Calculated minimum direct gap and formation energy of crystals of four elements

This table covers 9 crystals of four elements. The columns give minimum direct gap and formation energy, calculated with PBEsol in GPAW.

| crystal | minimum direct gap (eV) | formation energy (eV/atom) |
|---|---|---|
| CsRbHfI6 (F-43m) | 2.0 | -1.4511 |
| Sn4TeSeS2 (Pm) | 0.7 | -0.3961 |
| Cd2WMoO8 (P2) | 2.5 | -1.8343 |
| BaNi2N2O8 (R-3) | 1.2 | -0.7178 |
| Y2Sc2AlN5 (C2/m) | 1.0 | -1.7011 |
| CsNaSeO4 (P-3m1) | 3.5 | -1.3479 |
| MgPbSeS (Pmm2) | 1.6 | -0.7498 |
| Ba2Zr2Ti3O12 (R-3) | 3.0 | -3.1781 |
| KNaBeF4 (P6_3) | 6.3 | -2.9800 |

Crystals with a larger minimum direct gap mostly have a lower formation energy. CsNaSeO4 does not follow this. Its minimum direct gap is larger than that of Cd2WMoO8, 3.5 eV against 2.5 eV. Yet its formation energy is higher: -1.3479 eV/atom against -1.8343 eV/atom. A further exception follows. MgPbSeS has a larger minimum direct gap than Y2Sc2AlN5 (1.6 eV against 1.0 eV). Its formation energy is higher (-0.7498 eV/atom against -1.7011 eV/atom). The minimum direct gap is largest for KNaBeF4 (6.3 eV) and smallest for Sn4TeSeS2 (0.7 eV).

Limitation: the calculations do not establish that each crystal can be made. Some are purely hypothetical.